Table of band gap, density and volume per atom for crystals that contain sodium

In the following table, 10 crystals that contain sodium are compared by their band gap, density and volume per atom, as calculated with SCAN in VASP 6.6.1. No calculation is involved in the mean atomic mass, which is obtained from the formula of each crystal.

| crystal | structure | band gap (eV) | density (g/cm³) | mean atomic mass (u) | volume per atom (Å³) |
|---|---|---|---|---|---|
| NaCuHgTe2 | P-4m2 | 0.0 | 6.457 | 108 | 27.893 |
| NaLaTa2O6 | Fm-3m | 0.0 | 8.086 | 62 | 12.728 |
| NaCdCuTe2 | P-4m2 | 0.6 | 5.371 | 91 | 28.083 |
| NaZnCuTe2 | P-4m2 | 0.7 | 5.345 | 81 | 25.296 |
| NaGa2AgTe4 | I-4 | 1.0 | 5.059 | 98 | 32.034 |
| NaTaN2 | R-3m | 1.5 | 8.186 | 58 | 11.762 |
| NaLi2As | Heusler | 1.7 | 2.861 | 28 | 16.220 |
| NaNbO3 | P4mm | 2.1 | 4.279 | 33 | 12.721 |
| K3NaTe2 | P-4m2 | 2.5 | 2.603 | 66 | 42.045 |
| NaNbO3 | R3m | 2.7 | 4.285 | 33 | 12.701 |

A mean band gap of 0.4 eV is found for the 3 crystals that contain copper, against 1.6 eV for all others in the table. Crystals with a larger band gap generally have a lower density. Against this tendency, the density of NaTaN2 is higher than that of NaCdCuTe2, 8.186 g/cm³ as opposed to 5.371 g/cm³, even though NaTaN2 has the larger band gap of the two (1.5 eV as opposed to 0.6 eV). The comparison of NaNbO3 (R3m) with NaLi2As also runs against the tendency. With a band gap of 2.7 eV, compared with 1.7 eV for NaLi2As, NaNbO3 (R3m) has the larger band gap of the two, but its density is higher: 4.285 g/cm³ against 2.861 g/cm³.